The following table collects calculated values of the net spin moment per atom and ionisation energy for 8 single layers. Each value was obtained with PBE+D3(BJ), as implemented in GPAW 26.7.0.

| crystal | net moment per atom (μB) | ionisation energy (eV) |
|---|---|---|
| TiIrBr6 | 0.125 | 4.818 |
| Cr2SiGeTe6 | 0.600 | 4.835 |
| CrSiTe3 | 0.600 | 4.840 |
| CrMoGe2Te6 | 0.595 | 4.873 |
| VAgP2Se6 | 0.200 | 5.019 |
| CrI3 | 0.750 | 5.680 |
| MnPbI2Cl2 | 0.833 | 5.929 |
| NiCl2 | 0.667 | 6.542 |

In general, the net spin moment per atom rises with the ionisation energy, though not in every case. VAgP2Se6 and Cr2SiGeTe6 run against this tendency. VAgP2Se6 has the higher ionisation energy (5.019 eV against 4.835 eV), yet its net spin moment per atom is smaller (0.200 μB against 0.600 μB).

The net spin moment per atom ranges from 0.125 μB for TiIrBr6 to 0.833 μB for MnPbI2Cl2. TiIrBr6 and CrSiTe3 have nearly the same ionisation energy, at 4.818 eV and 4.840 eV. Their net spin moments per atom, however, differ clearly: 0.125 μB and 0.600 μB.